**Table of maximum gap near the Fermi level, distance to the site's neighbours and change in volume per atom for point defects in crystals that contain selenium**

For 7 point defects in crystals that contain selenium, we calculated the maximum gap near the Fermi level, distance to the site's neighbours and change in volume per atom with PBE+D3(BJ), using VASP. The results are collected in the table below.

| crystal | crystal structure | defect | max. gap near the Fermi level (eV) | mean distance to neighbours (Å) | change in volume (%) |
|---|---|---|---|---|---|
| HfSeS | P3m1 | P-doped, cell of 27 atoms | 0.425 | 2.54 | -1.46 |
| In4Se3S | P3m1 | 25% Pb, +1% biaxial strain in the (0001) plane | 0.521 | 2.93 | -1.63 |
| Sb2SeSI2 | Pmc2_1 | Te-doped, cell of 24 atoms | 1.147 | 2.91 | 1.79 |
| GaIn3Se4 | P3m1 | Al-doped, cell of 32 atoms | 0.427 | 2.53 | 0.03 |
| Sb2Te2Se | R-3m | 12.5% Ti | 0.249 | 2.74 | -1.68 |
| MoTeSe | R3m | P-doped, cell of 48 atoms | 0.507 | 2.42 | -1.12 |
| AlAsSe2S2 | P-4 | Si-doped, cell of 24 atoms | 1.151 | 2.22 | -2.86 |

Comparing the change in volume per atom with the distance to the site's neighbours, no clear trend emerges across these crystals. At the top end of the change in volume per atom values sits Te-doped Sb2SeSI2 with 1.79 %. At the bottom end is Si-doped AlAsSe2S2 with -2.86 %.